The density, volume per atom and formation energy of crystals of three elements

For 7 crystals of three elements, the density, volume per atom and formation energy were calculated with PBE using the unnamed code, and the results are collected in the table below. The mean atomic mass requires no calculation. It is obtained from the formula of each crystal.

| crystal | density (g/cm³) | mean atomic mass (u) | volume per atom (Å³) | formation energy (eV/atom) |
|---|---|---|---|---|
| PbSb2Te4 (I-4m2) | 6.420 | 137 | 35.5 | −0.09 |
| CdAg4Sb2 (R-3m) | 8.395 | 112 | 22.3 | 0.07 |
| CeCu2Ge2 (I4/mmm) | 7.734 | 82 | 17.7 | −0.50 |
| ZnGeO2 (P4/nmm) | 4.587 | 43 | 15.4 | −1.03 |
| Cr2MoGe6 (C222) | 8.069 | 71 | 14.5 | 0.04 |
| VSeO5 (Pnma) | 3.437 | 30 | 14.5 | −1.27 |
| TiAl2Co (Heusler) | 4.790 | 40 | 13.9 | −0.29 |

As a general tendency, rather than a rule, the crystals with a larger volume per atom are also those with a higher mean atomic mass. The tendency does not hold for ZnGeO2 and Cr2MoGe6. The volume per atom is 15.4 Å³ for ZnGeO2 and 14.5 Å³ for Cr2MoGe6, but the mean atomic mass of ZnGeO2, 43 u, is lower than the 71 u of Cr2MoGe6. Of the crystals in the table, PbSb2Te4 has the largest volume per atom (35.5 Å³) and TiAl2Co the smallest (13.9 Å³).

The densities obtained here are likely to be slightly too low, since PBE usually gives volumes slightly larger than measured.